The data set contains 9 crystals of space group P4/mmm. For each, the formation energy, mean nearest-neighbour distance and c-axis product of resistivity and mean free path were calculated with LDA, using VASP.

| crystal | formation energy (eV/atom) | mean nearest-neighbour distance (Å) | c-axis product of resistivity and mean free path (×10⁻¹⁶ Ω m²) |
|---|---|---|---|
| NiMo | -0.02 | 2.5945 | 7.39 |
| TiCu | -0.07 | 2.6193 | 7.68 |
| RhW | -0.19 | 2.7080 | 8.20 |
| CoW | -0.03 | 2.5914 | 8.53 |
| IrW | -0.30 | 2.7357 | 9.29 |
| CuW | 0.35 | 2.5939 | 9.88 |
| Al2CoRu | -0.66 | 2.4854 | 10.28 |
| TiAl2Ni | -0.59 | 2.5349 | 13.68 |
| TiAl2Pt | -0.73 | 2.6669 | 17.89 |

In general, a higher formation energy is accompanied by a smaller c-axis product of resistivity and mean free path, with some exceptions. The tendency does not hold for CuW and TiCu. Although the formation energy of CuW is higher (0.35 eV/atom compared with -0.07 eV/atom), its c-axis product of resistivity and mean free path, 9.88 ×10⁻¹⁶ Ω m², is larger than that of TiCu, 7.68 ×10⁻¹⁶ Ω m².

Moving down the group does not give a uniform change in the c-axis product of resistivity and mean free path: CoW 8.53 ×10⁻¹⁶ Ω m², RhW 8.20 ×10⁻¹⁶ Ω m², IrW 9.29 ×10⁻¹⁶ Ω m². Separating the 3 crystals that contain aluminium from the others gives mean values of the c-axis product of resistivity and mean free path of 13.95 ×10⁻¹⁶ Ω m² and 8.49 ×10⁻¹⁶ Ω m², respectively.